Refractive index and minimum direct gap of crystals that contain nitrogen

I ran LDA calculations in VASP 6.6.1 for 6 crystals that contain nitrogen, and the table gives the resulting refractive index and minimum direct gap. The crystal structures had been relaxed with r2SCAN before these calculations. Unlike the other columns, the mean atomic mass came from the formula alone.

| crystal | structure | long-wavelength refractive index | mean atomic mass (u) | minimum direct gap (eV) |
|---|---|---|---|---|
| B2PN | R3m | 2.77 | 17 | 1.54 |
| CdCN2 | R-3m | 2.14 | 38 | 2.31 |
| HfZnGa2N4 | I-42m | 2.54 | 55 | 2.67 |
| CuBC4N4 | P-43m | 1.78 | 18 | 3.47 |
| SiC2N4 | Pn-3m | 1.62 | 15 | 4.24 |
| Si3N4 | P6_3/m | 2.06 | 20 | 4.37 |

The minimum direct gap and the refractive index tended to move in opposite directions: where the minimum direct gap was larger, the refractive index was mostly lower. This did not hold for HfZnGa2N4 compared with CdCN2. With a larger minimum direct gap of 2.67 eV against 2.31 eV, HfZnGa2N4 still had a higher refractive index, 2.54 against 2.14. In terms of refractive index, B2PN was at the top with 2.77 and SiC2N4 at the bottom with 1.62.